Below are the elastic constant C44, transverse speed of sound, longitudinal speed of sound and elastic constant C13 of 14 crystals that contain iron. All values come from MACE-MPA-0 calculations run in MACE.

| crystal | C44 (GPa) | transverse speed of sound (km/s) | longitudinal speed of sound (km/s) | C13 (GPa) |
|---|---|---|---|---|
| CrFeNi3Pt3 (P-4m2) | 116 | 2.60 | 5.0 | 169.35 |
| MnFeNi6 (P4/mmm) | 130 | 3.42 | 6.2 | 152.82 |
| Fe2CoNi2 (I4mm) | 119 | 2.75 | 5.5 | 151.14 |
| FeCoPt (P3m1) | 65 | 2.42 | 4.7 | 119.13 |
| FeMoSbP (P3m1) | 75 | 2.64 | 4.9 | 103.48 |
| Fe2Co2Pd (R3m) | 44 | 2.53 | 5.3 | 94.05 |
| FeCo6 (R-3m) | 57 | 2.84 | 5.5 | 84.85 |
| MnFeNiPt (R3m) | 59 | 2.28 | 4.3 | 65.43 |
| Sc2FeGe2Sn4 (I4/mmm) | 0 | 1.05 | 3.4 | 56.98 |
| ThAl8Fe4 (I4/mmm) | 59 | 3.62 | 6.2 | 56.63 |
| MnFeBi2O6 (R-3) | 44 | 2.35 | 4.5 | 56.31 |
| Mn3Fe3GeSn (P-6m2) | 43 | 2.42 | 4.3 | 34.56 |
| MnFe2 (CdI2 type) | 68 | 3.07 | 5.1 | 14.29 |
| Mn2Fe5 (R-3m) | 50 | 2.70 | 4.3 | -12.22 |

The transverse speed of sound is highest for ThAl8Fe4 (3.62 km/s) and lowest for Sc2FeGe2Sn4 (1.05 km/s). A higher transverse speed of sound is, as a rule, accompanied by a higher longitudinal speed of sound.

Mn2Fe5 departs from this pattern relative to FeCoPt. Its transverse speed of sound is higher, 2.70 km/s against 2.42 km/s, while its longitudinal speed of sound is lower, 4.3 km/s against 4.7 km/s. FeMoSbP and Fe2Co2Pd also break the tendency: FeMoSbP has the higher transverse speed of sound (2.64 km/s against 2.53 km/s), yet its longitudinal speed of sound is lower (4.9 km/s against 5.3 km/s).